# Computed mean nearest-neighbour distance and surface energy for films that contain cadmium

Below are 7 films that contain cadmium. The mean nearest-neighbour distance and surface energy in the table come from MACE-MPA-0 calculations run in MACE.

| crystal | crystal structure | film | mean nearest-neighbour distance (Å) | surface energy (J/m²) |
|---|---|---|---|---|
| Cd2Ni3Sn2(001) | C2/m | 4.9 Å | 2.5889 | 0.753 |
| MgCd2O3(11-20) | P3m1 | 3.4 Å | 1.9883 | 0.638 |
| Cd2Hg3Te3Se2(010) | Cm | 6.9 Å | 2.7125 | 0.145 |
| ZnCd2Se2S(100) | I-4m2 | 8.4 Å | 2.4987 | 0.288 |
| Zn3Cd2Te3Se2(11-20) | R3m | 8.7 Å | 2.5878 | 0.167 |
| CdO(110) | rock salt | 11.7 Å | 2.3403 | 1.088 |
| ZnCdTe2(11-20) | R3m | 9.0 Å | 2.6993 | 0.152 |

There is a tendency for the surface energy to be lower where the mean nearest-neighbour distance is larger. Cd2Ni3Sn2(001) and ZnCd2Se2S(100) go against this: the mean nearest-neighbour distance of Cd2Ni3Sn2(001) is larger (2.5889 Å against 2.4987 Å), yet its surface energy is higher (0.753 J/m² against 0.288 J/m²).